Point defects in crystals that contain magnesium: maximum atomic spin moment and gap between filled and empty levels

Calculated maximum atomic spin moment and gap between filled and empty levels are given for 12 point defects in crystals that contain magnesium. The calculations used HSE06 and were run in VASP 6.6.1.

```
crystal     crystal structure                                                                 defect  max. spin moment of an atom (μB)  gap between filled and empty levels (eV)
MgTe                      R3m                                             In-doped, cell of 42 atoms                             0.249                                     0.469
MgCu2SiSe4             Pmn2_1                                             Sb-doped, cell of 32 atoms                             0.136                                     0.491
MgGeN2                 Pna2_1                                             Bi-doped, cell of 32 atoms                             0.220                                     0.980
Mg2PN3                 Cmc2_1                                             Se-doped, cell of 36 atoms                             0.159                                     1.088
Mg3BN3               P6_3/mmc                                             Ge-doped, cell of 56 atoms                             0.254                                     1.175
MgMoO4                   C2/m                                             Ta-doped, cell of 24 atoms                             0.398                                     1.410
MgSiN2                 Pna2_1                                             Se-doped, cell of 32 atoms                             0.153                                     1.505
Mg2V2O7                  C2/m                                              P-doped, cell of 33 atoms                             0.355                                     1.605
MgZnSe2                    Cm  Ni-doped, +0.8% biaxial strain in the (10-10) plane, cell of 32 atoms                             1.617                                     1.959
MgSe              zinc blende                                             Mn-doped, cell of 54 atoms                             4.495                                     3.418
MgF2                   rutile                                                                12.5% O                             0.749                                     4.073
BaMgF4                 Cmc2_1                                             Cu-doped, cell of 24 atoms                             0.832                                     4.888
```

Crystals with a larger maximum atomic spin moment tend to have a larger gap between filled and empty levels as well, though not in every case. A counterexample is In-doped MgTe against Se-doped MgSiN2: its maximum atomic spin moment is larger (0.249 μB against 0.153 μB), but its gap between filled and empty levels of 0.469 eV is smaller than the 1.505 eV of Se-doped MgSiN2. One more exception is given by Ni-doped MgZnSe2 and MgF2 with 12.5% O. Although the maximum atomic spin moment of Ni-doped MgZnSe2 is larger (1.617 μB compared with 0.749 μB), the gap between filled and empty levels of Ni-doped MgZnSe2 is smaller (1.959 eV compared with 4.073 eV). Mn-doped MgSe has the largest maximum atomic spin moment in this set (4.495 μB). The smallest value is that of Sb-doped MgCu2SiSe4 (0.136 μB).